Table of gallium vacancies in crystals that contain arsenic with defect formation energy, outward shift of the neighbours and maximum shift of a host atom

Below are 10 gallium vacancies in crystals that contain arsenic. Their defect formation energy, outward shift of the neighbours and maximum shift of a host atom were calculated with r2SCAN. The program was VASP 6.6.1.

| crystal | crystal structure | defect | defect formation energy (eV) | mean outward shift of neighbours (Å) | max. shift of a host atom (Å) |
|---|---|---|---|---|---|
| Ga2SbAs | P-4m2 | Ga vacancy, cell of 31 atoms | 2.6 | -0.27 | 0.468 |
| AlGaBAs3 | P3m1 | Ga vacancy, cell of 23 atoms | 3.1 | -0.18 | 0.259 |
| GaInAs2 | P-4m2 | Ga vacancy, cell of 31 atoms | 3.8 | -0.18 | 0.211 |
| Al3GaSb3As | R3m | Ga vacancy, cell of 31 atoms | 2.9 | -0.18 | 0.229 |
| Ga5Sb3As2 | R3m | Ga vacancy (site 2 of 5), cell of 29 atoms | 3.1 | -0.15 | 0.424 |
| AlGa2SbAs2 | Imm2 | Ga vacancy (next to 4 As), cell of 29 atoms | 3.6 | -0.13 | 0.143 |
| Ga2InAs3 | P3m1 | Ga vacancy (site 1 of 4), cell of 35 atoms | 3.6 | -0.09 | 0.114 |
| AlGaAsP | Pmm2 | Ga vacancy, cell of 31 atoms | 4.4 | -0.06 | 0.172 |
| GaAs | R-3m | Ga vacancy, cell of 27 atoms | 1.9 | -0.03 | 0.559 |
| Ga2AsN | P3m1 | Ga vacancy (4-fold site), cell of 35 atoms | 1.1 | 0.12 | 0.424 |

The largest maximum shift of a host atom in the table belongs to the Ga vacancy in GaAs, at 0.559 Å. The smallest belongs to the Ga vacancy in Ga2InAs3, at 0.114 Å. As a rule, a larger maximum shift of a host atom goes with a lower defect formation energy in this table. The tendency does not hold for the Ga vacancy in AlGaAsP and the Ga vacancy in Ga2InAs3. The maximum shift of a host atom of the Ga vacancy in AlGaAsP is 0.172 Å, that of the Ga vacancy in Ga2InAs3 is 0.114 Å. The defect formation energy of the Ga vacancy in AlGaAsP is 4.4 eV, that of the Ga vacancy in Ga2InAs3 is 3.6 eV, so it is higher for the Ga vacancy in AlGaAsP. Averaged over the 4 crystals that contain aluminium, the maximum shift of a host atom is 0.201 Å. Averaged over the others, it is 0.367 Å. The defects are neutral. Their energies are for atoms exchanged with the pure elements.